The table lists the surface energy and density of states near the Fermi level of 15 films that contain palladium, which I calculated with PBEsol in Quantum ESPRESSO.

```
crystal        crystal structure    film  surface energy (J/m²)  DOS within 0.2 eV of the Fermi level (states/eV per atom)
PdPt(11-20)                 R-3m   9.6 Å                    2.2                                                        1.9
Ni2Pd(001)                  C2/c  10.5 Å                    1.9                                                        1.7
CoPd(100)                   Pmmn   6.6 Å                    2.1                                                        1.1
YNbPd(110)                  I4mm  11.4 Å                    1.4                                                        1.1
TiZn2Pd(110)              P4/mmm   8.5 Å                    1.6                                                        0.9
TiPdGe(10-10)              P-62m  15.1 Å                    2.0                                                        0.8
PdIrGe(100)               P4/nmm   7.7 Å                    1.6                                                        0.7
Pd4Se(001)               P-42_1c  11.3 Å                    1.4                                                        0.6
InPd3(100)                I4/mmm   4.1 Å                    1.6                                                        0.6
PdSe2(100)                  Pa-3  12.4 Å                    0.4                                                        0.5
LiInAgPd(110)              F-43m   9.0 Å                    1.1                                                        0.5
Pd2SiGe(100)              Pmn2_1   3.4 Å                    1.3                                                        0.4
NiPdSiGe(010)             Pmn2_1  10.9 Å                    1.6                                                        0.4
LiPd(110)              CsCl type   8.3 Å                    1.2                                                        0.4
AlPd(110)              CsCl type  12.9 Å                    1.4                                                        0.3
```

Crystals with a higher density of states near the Fermi level mostly have a higher surface energy as well. An exception to this tendency: PdSe2(100) has a density of states near the Fermi level of 0.5 states/eV per atom, above the 0.3 states/eV per atom of AlPd(110), but its surface energy (0.4 J/m²) is lower than that of AlPd(110) (1.4 J/m²).

I also see the tendency broken for YNbPd(110) against PdIrGe(100). With 1.1 states/eV per atom, YNbPd(110) has a higher density of states near the Fermi level than PdIrGe(100) (0.7 states/eV per atom), while its surface energy (1.4 J/m²) is lower than that of PdIrGe(100) (1.6 J/m²). PdPt(11-20) has the highest density of states near the Fermi level in the table (1.9 states/eV per atom), and AlPd(110) has the lowest density of states near the Fermi level (0.3 states/eV per atom).